Sheets that contain iodine: calculated mean nearest-neighbour distance and in-plane Young's modulus

We calculated the mean nearest-neighbour distance and in-plane Young's modulus for 9 sheets that contain iodine and collected the results in the table below. The method was SevenNet-l3i5, and the program was SevenNet 0.13.0.

```
crystal   mean nearest-neighbour distance (Å)  in-plane Young's modulus (N/m)
ZrHfI2N2                                 2.46                          100.17
GeIBr                                    2.92                           25.26
MgI2                                     2.95                           23.29
CdI2                                     3.04                           16.18
MnI2                                     2.92                           15.47
SnIBr                                    3.09                           13.22
PbIBr                                    3.15                           13.09
SrIBr                                    3.17                           12.79
BaIBr                                    3.35                            7.57
```

The mean nearest-neighbour distance and the in-plane Young's modulus tended to move in opposite directions. Crystals whose mean nearest-neighbour distance was larger mostly had an in-plane Young's modulus that was lower. Not all crystals followed this. Compared with MnI2, MgI2 had a larger mean nearest-neighbour distance, 2.95 Å against 2.92 Å, and still a higher in-plane Young's modulus, 23.29 N/m against 15.47 N/m. Looking down the mean nearest-neighbour distance column, we found the largest value for BaIBr (3.35 Å) and the smallest for ZrHfI2N2 (2.46 Å).